Table of density and volume per atom for crystals that contain niobium

I ran vdW-DF3-opt1 calculations in Quantum ESPRESSO 7.5 for 13 crystals that contain niobium, and the table collects the resulting density and volume per atom. Unlike the other columns, the mean atomic mass does not depend on the calculations. It is given by the formula.

```
crystal                    density (g/cm³)  mean atomic mass (u)  volume per atom (Å³)
TaNbSi (Fmmm)                        10.43                   101                  16.0
Nb4V2C3 (P-3m1)                       7.30                    57                  12.9
TaNb2Al7Ni2 (Cm)                      6.23                    56                  15.0
Nb3In (P4/mmm)                        8.83                    98                  18.5
TaNb2Ge6 (C222)                       9.26                    89                  16.0
KNbS3 (Amm2)                          3.28                    46                  23.1
TaNb2Al7Co2 (Cm)                      6.30                    56                  14.8
Ta2Nb4C3 (P-3m1)                     10.26                    86                  13.8
TaNb2Al7Cu2 (Cm)                      6.19                    57                  15.3
Ba2HfNbO6 (Fm-3m)                     7.63                    64                  14.0
Ti2Nb4C3 (P-3m1)                      6.88                    56                  13.5
Nb2O5 (C2/m)                          4.51                    38                  14.0
BaNbO3 (cubic perovskite)             6.78                    56                  13.6
```

In most cases, a crystal whose density is higher also has a mean atomic mass that is higher. An example that does not fit is Ti2Nb4C3 against TaNb2Al7Cu2: 6.88 g/cm³ against 6.19 g/cm³ in density, but 56 u against 57 u in mean atomic mass, so the mean atomic mass of Ti2Nb4C3 is lower. The atoms of TaNb2Al7Cu2 are heavier than those of Ti2Nb4C3, yet TaNb2Al7Cu2 is the less dense of the two. The reason is that they take up more room: the volume per atom is 15.3 Å³ for TaNb2Al7Cu2 against 13.5 Å³ for Ti2Nb4C3. Since density is mean atomic mass over volume per atom, the extra volume outweighs the extra mass. Looking at the density, the range runs from 3.28 g/cm³ for KNbS3 up to 10.43 g/cm³ for TaNbSi.